# Numerical experiment: surface energy and density of states near the Fermi level of films with (0001) faces

In this experiment 10 films with (0001) faces were calculated with LDA in SIESTA, and their surface energy and density of states near the Fermi level are set out below.

| crystal | crystal structure | film | surface energy (J/m²) | DOS within 0.2 eV of the Fermi level (states/eV per atom) |
|---|---|---|---|---|
| Ag3Au2(0001) | R-3m | 11.8 Å | 1.487 | 0.265 |
| CoNi2(0001) | CdI2 type | 18.0 Å | 2.820 | 1.221 |
| Cu(0001) | hcp | 8.3 Å | 2.178 | 0.338 |
| Mg(0001) | R-3m | 13.1 Å | 0.714 | 0.419 |
| Li5In4(0001) | P-3m1 | 8.8 Å | 0.803 | 0.265 |
| Ni3S2(0001) | R32 | 7.0 Å | 1.849 | 1.052 |
| Ni3Sn(0001) | P6_3/mmc | 4.2 Å | 2.012 | 1.425 |
| RhRu2(0001) | CdI2 type | 13.2 Å | 3.549 | 1.296 |
| Rh(0001) | hcp | 10.8 Å | 2.638 | 1.578 |
| In3Ni2(0001) | P-3m1 | 5.3 Å | 1.389 | 0.617 |

Of the crystals in the table, RhRu2(0001) has the highest surface energy, at 3.549 J/m², and Mg(0001) the lowest, at 0.714 J/m². Sorting the table by density of states near the Fermi level shows the surface energy increasing for the most part. A departure from this is found for Mg(0001) and Ag3Au2(0001). Although the density of states near the Fermi level of Mg(0001) is higher (0.419 states/eV per atom versus 0.265 states/eV per atom), its surface energy is lower (0.714 J/m² versus 1.487 J/m²).